**Minimum direct gap and electron affinity of films with (11-20) faces**

The minimum direct gap and electron affinity given here for 14 films with (11-20) faces came from RPBE calculations run in SIESTA 5.4.2. Before these calculations, all structures were relaxed with PBEsol.

| crystal | crystal structure | film | minimum direct gap (eV) | electron affinity (eV) |
|---|---|---|---|---|
| NaScO2(11-20) | R-3m | 7.9 Å | 3.20 | 0.752 |
| MgScGaO4(11-20) | R3m | 4.9 Å | 3.30 | 2.041 |
| Y2AlInN4(11-20) | P3m1 | 9.0 Å | 1.25 | 2.086 |
| TaCuO3(11-20) | R-3c | 5.2 Å | 2.16 | 3.304 |
| AlInSbP(11-20) | R3m | 4.2 Å | 1.79 | 3.333 |
| AlIn3P4(11-20) | P3m1 | 8.1 Å | 2.00 | 3.380 |
| GaInAs2(11-20) | R3m | 8.3 Å | 1.29 | 3.537 |
| Ga4InSb5(11-20) | R3m | 8.8 Å | 1.13 | 3.606 |
| AlIn2AsP2(11-20) | P3m1 | 8.2 Å | 1.61 | 3.753 |
| ZnHg4Se5(11-20) | R3m | 6.4 Å | 1.33 | 3.775 |
| ScGaInN3(11-20) | P3m1 | 9.5 Å | 0.20 | 3.942 |
| GaInN2(11-20) | P3m1 | 6.7 Å | 1.11 | 4.110 |
| In4AsP2N(11-20) | R3m | 10.1 Å | 0.62 | 4.271 |
| ZnSnN2(11-20) | P3m1 | 5.1 Å | 0.36 | 4.674 |

In most pairs of crystals, the one with the larger minimum direct gap had the smaller electron affinity. An example that did not follow was AlIn3P4(11-20) against Y2AlInN4(11-20). The minimum direct gap was 2.00 eV for AlIn3P4(11-20) and 1.25 eV for Y2AlInN4(11-20), yet the electron affinity of AlIn3P4(11-20) (3.380 eV) was larger than that of Y2AlInN4(11-20) (2.086 eV). The 3 crystals that contain oxygen had a mean minimum direct gap of 2.89 eV, the others one of 1.15 eV.